We used the unnamed code with PBEsol to calculate the surface energy, mean nearest-neighbour distance and band gap of 13 films with (100) faces that contain tellurium, and the table summarizes what came out.

```
crystal           crystal structure    film  surface energy (J/m²)  mean nearest-neighbour distance (Å)  band gap (eV)
TiZnTe4(100)                   P2/m  17.7 Å                   0.07                                2.713          0.000
Nb2Te3(100)                    C2/m   6.2 Å                   0.16                                2.761          0.000
MgAg2GeTe4(100)               I-42m   6.3 Å                   0.20                                2.641          1.365
Cd4HgTe4Se(100)                Imm2   4.5 Å                   0.21                                2.678          1.800
Pb3Te2S(100)                 I4/mmm   8.9 Å                   0.23                                2.925          0.688
Sn2Pb3Te4Se(100)               I4mm   8.9 Å                   0.30                                2.964          0.426
Cu2SiTe3(100)                  Imm2   8.4 Å                   0.33                                2.509          0.000
Zn4CdTeSe4(100)                Imm2   8.2 Å                   0.34                                2.439          1.547
Ag2HgSiTe4(100)               I-42m  12.6 Å                   0.39                                2.595          0.877
TeO2(100)                  P4_12_12   7.3 Å                   0.44                                1.894          2.900
Cu3SbTe4(100)                 I-42m   9.0 Å                   0.53                                2.536          0.000
CdCu2SiTe4(100)               I-42m  12.2 Å                   0.62                                2.529          0.579
FeCoTe2(100)                   Imm2   7.9 Å                   0.79                                2.435          0.000
```

At one end of the range sits FeCoTe2(100), whose surface energy is 0.79 J/m², and at the other end sits TiZnTe4(100), with 0.07 J/m². As a rule, though not in every case, the crystals with a larger mean nearest-neighbour distance are those with a lower surface energy. Sn2Pb3Te4Se(100) and TiZnTe4(100) go against this tendency: with a mean nearest-neighbour distance of 2.964 Å, Sn2Pb3Te4Se(100) exceeds TiZnTe4(100) (2.713 Å) in this respect, yet its surface energy, 0.30 J/m², is higher than that of TiZnTe4(100), 0.07 J/m². Zn4CdTeSe4(100) and FeCoTe2(100) have nearly the same mean nearest-neighbour distance (2.439 Å and 2.435 Å), yet their surface energy differs clearly, 0.34 J/m² against 0.79 J/m². For the 3 crystals that contain copper, the mean surface energy comes to 0.49 J/m², and for the rest it comes to 0.31 J/m².